## Computed density of states near the Fermi level and volume per atom across crystals of space group Imm2

The table below lists the density of states near the Fermi level and volume per atom of 10 crystals of space group Imm2. All values were calculated with PBEsol in VASP.

| crystal | DOS within 0.2 eV of the Fermi level (states/eV per atom) | volume per atom (Å³) |
|---|---|---|
| Tl2MoB2 | 0.39 | 16.413 |
| Si3Ge3Sn4 | 0.07 | 26.270 |
| Cu3Pt | 0.40 | 12.450 |
| Ta3NbWC5 | 0.37 | 10.823 |
| InB2PN2 | 0.08 | 16.448 |
| PtIr3 | 1.40 | 14.383 |
| Au2GeTe3 | 0.25 | 29.836 |
| Ba2Ge3 | 0.62 | 31.088 |
| Cu2SnTe3 | 0.15 | 28.022 |
| Ge5Sn | 0.03 | 24.623 |

The highest density of states near the Fermi level in this set belongs to PtIr3 (1.40 states/eV per atom) and the lowest to Ge5Sn (0.03 states/eV per atom). The density of states near the Fermi level and the volume per atom show no clear relation in this table.